# Density and mean nearest-neighbour distance, computed for crystals that contain nickel

Quantum ESPRESSO calculations with LDA supplied the density and mean nearest-neighbour distance of the 18 crystals that contain nickel tabulated below. Mean atomic masses in the table come directly from the formulas, not from the calculations.

| crystal | mean atomic mass (u) | density (g/cm³) | mean nearest-neighbour distance (Å) |
|---|---|---|---|
| YAl4Ni3 (Im-3m) | 46.61 | 5.43 | 2.646 |
| MnNiPdPt (Pmmm) | 103.78 | 13.46 | 2.606 |
| Co3Ni3Pt2 (P-4m2) | 92.88 | 13.61 | 2.514 |
| TaNi3 (I4/mmm) | 89.26 | 12.82 | 2.513 |
| Al2NiRu (P4mm) | 53.43 | 7.27 | 2.498 |
| Al2NiRh (P4/mmm) | 53.89 | 7.36 | 2.491 |
| NiPt5Si2Ge2 (Cm) | 123.55 | 14.06 | 2.437 |
| Al7Co2Ni5 (P2/m) | 42.87 | 6.33 | 2.436 |
| CoNi2Cu (Cmmm) | 59.97 | 9.75 | 2.427 |
| AlGaNi12Si2 (I4/mmm) | 53.57 | 8.61 | 2.411 |
| CrNi4 (I4/m) | 57.35 | 9.43 | 2.408 |
| Ni2SiGe3 (Pn-3m) | 60.56 | 7.04 | 2.405 |
| Fe2Ni (CdI2 type) | 56.79 | 9.05 | 2.355 |
| NiRuSi (half-Heusler) | 62.62 | 7.86 | 2.344 |
| Mn2FeNi3 (Cmmm) | 56.97 | 9.37 | 2.342 |
| CoNiSi4 (C2/m) | 38.33 | 5.15 | 2.276 |
| NiS (zinc blende) | 45.38 | 5.06 | 2.130 |
| CrNiO4 (Cmcm) | 29.11 | 4.62 | 1.691 |

The density and the mean atomic mass mostly rise together in this table. Against the trend, AlGaNi12Si2 combines a higher density than Ni2SiGe3 (8.61 g/cm³ versus 7.04 g/cm³) with a lower mean atomic mass (53.57 u versus 60.56 u). Volumes per atom of 14.28 Å³ for Ni2SiGe3 and 10.34 Å³ for AlGaNi12Si2 explain the order. The atoms of Ni2SiGe3 are heavier, yet they take up more room by a greater factor, so Ni2SiGe3 is the less dense crystal. A mean density of 13.71 g/cm³ holds for the 3 crystals that contain platinum. For the remaining crystals it is 7.68 g/cm³.

LDA usually gives volumes slightly smaller than measured, and so densities slightly too high.